## Crystals of space group P3_221 compared by band gaps

We calculated the band gaps of 6 crystals of space group P3_221. The method was GLLB-SC, and the runs were done in GPAW 26.7.0. The structures were relaxed beforehand. That was done with PBE. The mean atomic mass is the exception among the columns. It follows from the formula alone.

```
crystal  mean atomic mass (u)  band gap (eV)
HgSe                    139.8          2.006
HgS                     116.3          3.186
InNO4                    32.1          3.837
SnO2                     50.2          4.276
GeO2                     34.9          5.986
SiO2                     20.0          9.673
```

In the table, SiO2 has the largest band gap. That value is 9.673 eV. At the other end sits HgSe, with 2.006 eV. The mean atomic mass and the band gap tend to go opposite ways. A higher mean atomic mass usually comes with a smaller band gap. There can be exceptions. Not every pair follows this. For SnO2, the mean atomic mass is 50.2 u, above the 32.1 u of InNO4. But the band gap of SnO2 is 4.276 eV, which is larger than the 3.837 eV of InNO4. Look at SiO2 9.673 eV, GeO2 5.986 eV, SnO2 4.276 eV. Only one element changes, going down a group. The band gap drops at every step.